# Table of work function and density of states near the Fermi level for films that contain silver

For 14 films that contain silver I computed the work function and density of states near the Fermi level using PBE as implemented in CP2K 2026.2. The values are collected below. Before these calculations I relaxed the structures with PBEsol.

| crystal | crystal structure | film | work function (eV) | DOS within 0.2 eV of the Fermi level (states/eV per atom) |
|---|---|---|---|---|
| AgAu(101) | P4/mmm | 7.0 Å | 4.9 | 0.27 |
| LiAg2Sn(110) | Heusler | 9.3 Å | 4.1 | 0.28 |
| Al2CuAg(11-20) | P-6m2 | 8.5 Å | 4.2 | 0.34 |
| MgAg(110) | CsCl type | 13.9 Å | 4.1 | 0.36 |
| Al6Ag(100) | C2/m | 8.7 Å | 4.2 | 0.39 |
| CdAg3(0001) | P6_3/mmc | 9.5 Å | 4.5 | 0.44 |
| Al2NiAgRu(110) | I4mm | 8.4 Å | 4.8 | 0.45 |
| AgPd(111) | – | 9 Å, Pd at the surface | 5.0 | 0.54 |
| Li2ScAg2(110) | C2/m | 10.4 Å | 2.8 | 0.55 |
| CoAg2Sn2(11-20) | P-6m2 | 8.8 Å | 4.4 | 0.64 |
| TiAl2Ag(110) | P4/mmm | 10.2 Å | 4.2 | 0.64 |
| AgMo(010) | P2_1/m | 12.3 Å | 4.5 | 0.71 |
| AgW3(010) | Cmmm | 6.6 Å | 4.7 | 0.87 |
| Zr2Ag(001) | I4/mmm | 17.9 Å | 3.8 | 1.00 |

The work function ranges from 2.8 eV for Li2ScAg2(110) to 5.0 eV for AgPd(111). There is no clear tendency linking the density of states near the Fermi level to the work function among these crystals.